Here you will find 8 point defects in crystals that contain barium with their gap between filled and empty levels and outward shift of the neighbours, each value calculated using r2SCAN+rVV10 as implemented in the unnamed code.

```
crystal,crystal structure,defect,gap between filled and empty levels (eV),mean outward shift of neighbours (Å)
BaS2,C2/c,"S vacancy, cell of 23 atoms",1.844,-0.634
BaTi2PbO6,Imm2,"O vacancy (site 3 of 3), cell of 29 atoms",0.260,0.079
Ba3Nb2ZnO9,P-3m1,"O vacancy (next to 1 Nb and 1 Zn), cell of 29 atoms",0.994,-0.263
BaSnP2O8,C2/m,"O vacancy (site 2 of 3), cell of 35 atoms",4.169,-0.247
BaAlGeF,P4/nmm,"F vacancy, cell of 31 atoms",0.000,0.162
Ba3SrMo4O16,P1,"O vacancy (site 2 of 16), cell of 23 atoms",1.567,0.054
BaO2,Pnma,"O vacancy (site 2 of 2), cell of 23 atoms",3.857,-0.307
BaAg2O2,I4_1/amd,"Ba vacancy, cell of 29 atoms",0.021,0.474
```

As a rough rule in this set, the larger the outward shift of the neighbours, the smaller the gap between filled and empty levels, with some pairs breaking the pattern. Compare the O vacancy in BaSnP2O8 with the S vacancy in BaS2. The outward shift of the neighbours is −0.247 Å for the O vacancy in BaSnP2O8 and −0.634 Å for the S vacancy in BaS2, so the O vacancy in BaSnP2O8 has the larger outward shift of the neighbours. Even so, its gap between filled and empty levels is larger: 4.169 eV against 1.844 eV.